# Arsenic-doped crystals: calculated maximum gap near the Fermi level, change in volume per atom and distance to the site's neighbours

For each of the 10 arsenic-doped crystals below, the maximum gap near the Fermi level, change in volume per atom and distance to the site's neighbours were calculated with PBEsol, using VASP 6.6.1.

```
crystal     crystal structure                      defect  max. gap near the Fermi level (eV)  change in volume (%)  mean distance to neighbours (Å)
Al2GaN3                  P3m1  As-doped, cell of 24 atoms                               0.546                  7.42                             2.23
Al3InN4                 P-43m  As-doped, cell of 32 atoms                               1.057                  4.91                             2.32
ZnSe2                    Pa-3  As-doped, cell of 24 atoms                               0.540                 -0.38                             2.48
Zn2BeHgTe4               Pmm2  As-doped, cell of 32 atoms                               0.866                 -1.79                             2.41
Ca2TeSe                P4/mmm  As-doped, cell of 32 atoms                               1.072                 -0.01                             3.02
LiInO2                   R-3m  As-doped, cell of 28 atoms                               1.059                  7.08                             2.61
ZnGeP2                  I-42d  As-doped, cell of 32 atoms                               1.059                  0.78                             2.42
SiO2                       C2  As-doped, cell of 36 atoms                               2.427                  0.63                             2.28
Al2In2SbP3                 Pm  As-doped, cell of 32 atoms                               0.671                  0.74                             2.54
Al2GaP3                  Imm2  As-doped, cell of 30 atoms                               1.433                  0.77                             2.43
```

No clear trend links the distance to the site's neighbours to the change in volume per atom among these crystals.